## Calculated outward shift of the neighbours and maximum shift of a host atom for point defects in crystals that contain mercury

Below are the outward shift of the neighbours and maximum shift of a host atom of 16 point defects in crystals that contain mercury. They were calculated with UPET, using PET-MAD-S 1.6.

| crystal | crystal structure | defect | mean outward shift of neighbours (Å) | max. shift of a host atom (Å) |
|---|---|---|---|---|
| Sr3Hg2 | P4/mbm | Sr vacancy (6-fold site), cell of 29 atoms | 0.088 | 0.2 |
| LaHg | CsCl type | La vacancy, cell of 31 atoms | 0.056 | 0.2 |
| Ba2CuHgO4 | P4/mmm | Hg-on-Ba antisite, cell of 32 atoms | 0.001 | 0.1 |
| HgCdSe2 | R3m | Cd-on-Hg antisite, cell of 28 atoms | -0.021 | 0.0 |
| Zn5HgTe6 | P3m1 | Zn-on-Te antisite (site 3 of 6), cell of 36 atoms | -0.022 | 0.0 |
| Zn2HgTe2Se | P3m1 | Zn vacancy (next to 3 Se and 1 Te), cell of 23 atoms | -0.041 | 0.2 |
| ZnCd2HgSe4 | P3m1 | Zn vacancy, cell of 31 atoms | -0.060 | 0.2 |
| Hg4TeSeS2 | P-4m2 | Se-on-Te antisite, cell of 32 atoms | -0.118 | 0.1 |
| HgSiN2 | R3m | Hg vacancy, cell of 27 atoms | -0.118 | 0.2 |
| Cd2HgTeS2 | P3m1 | Cd vacancy (next to 3 S and 1 Te), cell of 23 atoms | -0.118 | 0.3 |
| LiHg3 | P6_3/mmc | Hg vacancy, cell of 23 atoms | -0.120 | 0.4 |
| MgHgTeSe | R3m | Se vacancy, cell of 27 atoms | -0.124 | 1.9 |
| Hg2TeSe | R3m | Hg vacancy (next to 3 Se and 1 Te), cell of 27 atoms | -0.153 | 0.3 |
| Hg4TeS3 | P-43m | Hg vacancy, cell of 31 atoms | -0.198 | 0.6 |
| HgSe | I-4m2 | Hg vacancy, −0.75% biaxial strain in the (001) plane, cell of 31 atoms | -0.277 | 0.3 |
| Cd5HgTeSe5 | P3m1 | Cd vacancy (site 1 of 5), cell of 35 atoms | -0.326 | 0.3 |

At 0.088 Å, the Sr vacancy in Sr3Hg2 showed the largest outward shift of the neighbours of the table. The Cd vacancy in Cd5HgTeSe5 showed the smallest outward shift of the neighbours, at -0.326 Å. Crystals with a larger maximum shift of a host atom mostly had a smaller outward shift of the neighbours. Against this tendency, the outward shift of the neighbours of the Sr vacancy in Sr3Hg2 (0.088 Å) was larger than that of the Zn-on-Te antisite in Zn5HgTe6 (-0.022 Å), even though its maximum shift of a host atom was larger (0.2 Å against 0.0 Å). The Se vacancy in MgHgTeSe and the Cd vacancy in Cd5HgTeSe5 formed a further exception: the Se vacancy in MgHgTeSe had the larger maximum shift of a host atom of the two (1.9 Å against 0.3 Å), yet its outward shift of the neighbours of -0.124 Å was larger than the -0.326 Å of the Cd vacancy in Cd5HgTeSe5.